**Table of formation energy and net spin moment per atom for crystals of space group R-3**

The table lists the formation energy and net spin moment per atom of 6 crystals of space group R-3, calculated with PBE in CP2K. The mean atomic mass is not a calculated result but follows from the chemical formula.

| crystal | formation energy (eV/atom) | net moment per atom (μB) | mean atomic mass (u) |
|---|---|---|---|
| CaLi3MnAs3 | -0.5829 | 0.0 | 42.58 |
| CaLi3MnN3 | -0.7008 | 0.0 | 19.73 |
| CaLi3MnP3 | -0.6575 | 0.0 | 26.09 |
| Mn3RuS8 | -0.5195 | 0.3 | 43.53 |
| HfNiO3 | -2.3479 | 0.4 | 57.04 |
| VCrTe3 | -0.3005 | 1.0 | 97.15 |

For the 3 crystals that contain calcium, the mean net spin moment per atom comes to 0.0 μB. The other crystals average 0.6 μB. Across the table, a larger net spin moment per atom and a higher mean atomic mass generally occur together.